### Band gaps for crystals of space group Pm

Below are the band gaps of 16 crystals of space group Pm. These were computed, not measured. We used HSEsol as run in VASP. Before these calculations, the structures were relaxed with r2SCAN. The mean atomic mass in the table followed directly from each formula.

| crystal | band gap (eV) | mean atomic mass (u) |
|---|---|---|
| ZrHf3Si3Ge | 0.0 | 97.9 |
| Si7Pb | 0.0 | 50.5 |
| In6As5P | 0.4 | 91.2 |
| Si7Sn | 0.4 | 39.4 |
| Si11Ge5 | 0.7 | 42.0 |
| Si7Ge | 0.8 | 33.7 |
| Fe2Te3Se | 1.1 | 95.6 |
| Fe2TeSe3 | 1.2 | 79.4 |
| Al2SbP | 1.3 | 51.7 |
| HfWO5 | 1.6 | 63.2 |
| Al5InAs5P | 1.8 | 54.6 |
| Cd4SeS3 | 1.8 | 78.1 |
| ScAl3In4N8 | 2.1 | 43.6 |
| YScInN3 | 2.2 | 48.5 |
| Ge5SnN8 | 3.0 | 42.4 |
| Ta3NbO10 | 4.2 | 56.8 |

The series Si7Ge 0.8 eV, Si7Sn 0.4 eV, Si7Pb 0.0 eV replaced one element by the next in its group. Each step lowered the band gap. We looked for a link between band gap and mean atomic mass. The table showed none that was clear. The mean band gap was 0.4 eV for the 5 crystals that contain silicon. It was 1.9 eV for all other crystals. These were calculated crystals. The calculations did not show that all can be made, and some exist only on paper.